Crystals of two elements: Fermi velocity, maximum atomic spin moment, degree of spin polarisation near the Fermi level and density of states near the Fermi level

This table collects 9 crystals of two elements together with their Fermi velocity, maximum atomic spin moment, degree of spin polarisation near the Fermi level and density of states near the Fermi level. The values come from calculations with WC, run in FLEUR. The crystal structures themselves come from an earlier relaxation with PBEsol, a separate method.

| crystal | mean Fermi velocity (×10⁵ m/s) | max. spin moment of an atom (μB) | degree of spin polarisation (%) | DOS within 0.2 eV of the Fermi level (states/eV per atom) |
|---|---|---|---|---|
| EuO (rock salt) | 0.99 | 6.68 | 90.65 | 1.4 |
| SmS (rock salt) | 0.54 | 5.63 | 95.57 | 3.9 |
| HoBi (rock salt) | 0.34 | 3.63 | 96.00 | 8.9 |
| FeO (rock salt) | 3.12 | 3.59 | 90.72 | 0.6 |
| FeCo (P2_1/m) | 3.30 | 2.56 | 62.20 | 0.9 |
| MnFe (Cmme) | 2.45 | 2.13 | 43.49 | 1.4 |
| AlCo (P3m1) | 2.44 | 1.24 | 41.54 | 0.9 |
| TaCo (WC type) | 2.79 | 0.67 | 15.54 | 1.4 |
| CoSn (CsCl type) | 2.38 | 0.61 | 61.73 | 1.0 |

The maximum atomic spin moment runs from 0.61 μB for CoSn up to 6.68 μB for EuO. Crystals with a larger maximum atomic spin moment mostly have a higher degree of spin polarisation near the Fermi level as well.

Here is one case that does not fit: the maximum atomic spin moment is 6.68 μB for EuO and 3.63 μB for HoBi, while the degree of spin polarisation near the Fermi level is 90.65 % for EuO and 96.00 % for HoBi, so EuO has the lower degree of spin polarisation near the Fermi level of the two. We can split the table into two groups: 4 crystals that contain cobalt, with a mean maximum atomic spin moment of 1.27 μB, and the rest, with a mean of 4.33 μB.